# Notes on crystals of space group R-3: band gap and density

The following 6 crystals of space group R-3 were calculated with PBEsol. The program was VASP 6.6.1. The table shows their band gap and density. Band gaps calculated with PBEsol are usually smaller than measured ones. Whether all of these crystals can be made is not shown by such calculations. Some of them are purely theoretical.

```
crystal,band gap (eV),density (g/cm³)
Zr3Hf3AlGe,0.000,9.47
SnPb6Se7,0.000,8.08
SnPbO3,2.769,7.54
CoNiS3,0.000,5.12
YSc2AlO6,4.384,4.29
Li16Ta2N8O,3.363,3.88
```

- Among these crystals, the density of Zr3Hf3AlGe is highest, namely 9.47 g/cm³. That of Li16Ta2N8O is lowest, namely 3.88 g/cm³.
- Crystals with a larger band gap tend to have a lower density. The rule is not strict.
- Compare SnPbO3 and CoNiS3. The band gap of SnPbO3 is larger, at 2.769 eV against 0.000 eV. Yet its density is higher: 7.54 g/cm³ against 5.12 g/cm³.
- The 3 crystals that contain oxygen have a mean density of 5.24 g/cm³. For the others, the mean is 7.56 g/cm³.